The table below lists formation energy, maximum atomic spin moment and volume per atom for 10 crystals that contain strontium, calculated with PBE in VASP 6.6.1.

```
crystal       structure  formation energy (eV/atom)  max. spin moment of an atom (μB)  volume per atom (Å³)
SrCrGa3          P2_1/m                      -0.171                               3.4                  21.5
NaSr4Fe10P10       I4/m                      -0.782                               0.0                  16.4
SrCo4C             Pnma                       0.143                               1.4                  13.1
Sr3Mn6Si2         I-42m                       0.147                               3.4                  19.5
SrCrCdBiSe6       F-43m                      -0.227                               2.5                  28.4
Sr2Zn4CrGe         Cmcm                      -0.143                               3.6                  22.2
Sr2Co6As5        I4/mmm                      -0.494                               0.2                  17.1
SrAl9Ni2         P6/mmm                      -0.359                               0.0                  17.8
Sr3Al4Fe4         I-43m                      -0.064                               1.9                  21.3
SrFe2Ge2           Pmmn                      -0.146                               2.2                  18.4
```

As a tendency, the crystals whose maximum atomic spin moment is larger also show a larger volume per atom. SrCo4C and SrAl9Ni2 do not follow the tendency. The maximum atomic spin moment is 1.4 μB for SrCo4C and 0.0 μB for SrAl9Ni2, so larger for SrCo4C, while the volume per atom of SrCo4C (13.1 Å³) is smaller than that of SrAl9Ni2 (17.8 Å³). Densities from PBE are usually slightly low, because the volumes come out slightly larger than measured.